**Table of band gaps: crystals of space group C222**

The following 10 crystals of space group C222 were calculated with PBEsol in CP2K 2026.2, and the table reports their band gaps. Of the quantities listed, the mean atomic mass is the one determined by the formula and not by the calculations.

```
crystal    mean atomic mass (u)  band gap (eV)
ZrSi2O6                    27.0            5.0
ZrHf2TiO8                  52.0            3.0
Al8Cu3Ag                   42.9            0.0
TiSi2O6                    22.2            4.2
Ti2WGe6                    79.5            0.0
Ti2VGe6                    64.7            0.0
W2MoSi6                    70.2            0.0
HfSi2O6                    36.7            4.9
ZnCdHgSe3                 102.5            0.0
Si2SnO6                    30.1            3.3
```

In the sequence TiSi2O6 4.2 eV, ZrSi2O6 5.0 eV, HfSi2O6 4.9 eV, where a single element descends its group, the band gap is not monotonic. Crystals with a larger band gap tend to have a lower mean atomic mass, although the trend is not without exceptions. One departure concerns ZrSi2O6 and TiSi2O6. The band gap is 5.0 eV for ZrSi2O6 and 4.2 eV for TiSi2O6, while the mean atomic mass is 27.0 u and 22.2 u respectively, so the mean atomic mass of ZrSi2O6 is higher despite the larger band gap.